### Computed ionisation energy and electron affinity of films with (11-20) faces that contain carbon

The table lists the ionisation energy and electron affinity of 13 films with (11-20) faces that contain carbon. I calculated all values with r2SCAN in the unnamed plane-wave code. The crystal structures used here had been relaxed beforehand with PBEsol.

```
crystal            crystal structure                     film  ionisation energy (eV)  electron affinity (eV)
SiGe2C(11-20)                   P3m1                    5.2 Å                   4.924                   4.838
MoGeC2(11-20)                   P3m1                    6.4 Å                   4.673                   4.657
Si5Ge4C(11-20)                   R3m                    3.8 Å                   5.245                   4.534
W2CO(11-20)                     P3m1                    7.3 Å                   4.510                   4.389
Si2GeC(11-20)                    R3m                    3.4 Å                   5.016                   4.208
Hf2VSi3C6(11-20)                   –   10 Å, V at the surface                   4.746                   4.183
GeSn3C2(11-20)                  P3m1                    7.5 Å                   4.553                   4.151
TaSiC2(11-20)                   P3m1                    8.0 Å                   4.230                   4.103
TaSi3C4(11-20)                  P3m1                    6.3 Å                   4.657                   3.969
Si3GeSn2C4(11-20)                R3m                    3.4 Å                   4.876                   3.929
Hf2TiSi3C6(11-20)                  –  10 Å, Ti at the surface                   4.162                   3.410
VTl2CS(11-20)                  P-6m2                    3.5 Å                   3.715                   3.037
HfSiC2(11-20)                      –  10 Å, Hf at the surface                   3.794                   2.767
```

- At the top of the electron affinity range is SiGe2C(11-20) with 4.838 eV, and at the bottom is HfSiC2(11-20) with 2.767 eV.
- Crystals with a higher ionisation energy mostly have a larger electron affinity as well.
- Si3GeSn2C4(11-20) does not follow this: its ionisation energy is higher than that of W2CO(11-20) (4.876 eV against 4.510 eV), yet its electron affinity is smaller (3.929 eV against 4.389 eV).
- The same kind of exception appears when I compare Si2GeC(11-20) with MoGeC2(11-20). The ionisation energy of Si2GeC(11-20) is 5.016 eV and that of MoGeC2(11-20) is 4.673 eV, so Si2GeC(11-20) has the higher ionisation energy. Even so, the electron affinity of Si2GeC(11-20) (4.208 eV) is smaller than that of MoGeC2(11-20) (4.657 eV).
- For the crystals that contain hafnium, 3 in all, the mean electron affinity comes to 3.453 eV, against 4.181 eV for the remaining ones.